## Crystals of space group P6_3/mmc: elastic constant C33 and elastic constant C44

Each of the 10 crystals of space group P6_3/mmc in the table has its elastic constant C33 and elastic constant C44 listed, as calculated with SevenNet-0 in SevenNet.

```
crystal    C33 (GPa)  C44 (GPa)
AlInTe3         69.3          9
ScTlS2          89.4         12
AlInSe3        104.0         19
AlInS3         132.9         33
Zr2InC         175.1         41
TaW3C2         187.6         33
TiNi2Sb        191.1         18
Zr2AlC         198.2         49
Zn4AlInO7      247.3         42
Zn2Al2O5       315.3         54
```

In most pairs, the crystal with the higher elastic constant C33 also has the higher elastic constant C44. An exception appears with TiNi2Sb (elastic constant C33 191.1 GPa, elastic constant C44 18 GPa) and AlInS3 (elastic constant C33 132.9 GPa, elastic constant C44 33 GPa): the crystal with the higher elastic constant C33, TiNi2Sb, has the lower elastic constant C44. For the elastic constant C33, the two ends of the table are AlInTe3 at 69.3 GPa and Zn2Al2O5 at 315.3 GPa.